Computed mean nearest-neighbour distance, layer spacing, interlayer binding energy and band gap, sheets that contain tellurium

The table below lists the mean nearest-neighbour distance, layer spacing, interlayer binding energy and band gap of 8 sheets that contain tellurium, which we calculate with LDA in GPAW 26.7.0.

\begin{tabular}{lrrrrr}
\hline
crystal & form & mean nearest-neighbour distance (Å) & layer spacing (Å) & binding energy of the two layers (J/m²) & band gap (eV) \\
\hline
BiAsTeSe2 & parallel, Te over Se & 2.798 & 10.326 & 0.125 & 0.37 \\
Bi2Te2Se & parallel, Te over Se & 3.018 & 9.799 & 0.286 & 0.38 \\
MoTe2 & parallel, Te over a hollow & 2.683 & 6.891 & 0.218 & 0.95 \\
WTeSe & turned 180°, Se over a hollow & 2.573 & 6.868 & 0.156 & 0.98 \\
WTeS & turned 180°, S over W & 2.495 & 6.471 & 0.237 & 0.18 \\
HfTeS & turned 180°, Te over Hf & 2.616 & 6.323 & 0.169 & 0.00 \\
B2TeC & turned 180°, B over Te & 1.777 & 6.039 & 0.435 & 0.00 \\
CoTe2 & parallel, Te over a deeper Te & 2.482 & 5.393 & 0.657 & 0.00 \\
\hline
\end{tabular}

In most cases, a larger mean nearest-neighbour distance goes together with a larger layer spacing. Compare Bi2Te2Se with BiAsTeSe2: Bi2Te2Se has the larger mean nearest-neighbour distance, 3.018 Å against 2.798 Å, while its layer spacing of 9.799 Å is smaller than the 10.326 Å of BiAsTeSe2. Averaging the layer spacing gives 8.998 Å over the 3 crystals that contain selenium and 6.223 Å over the others.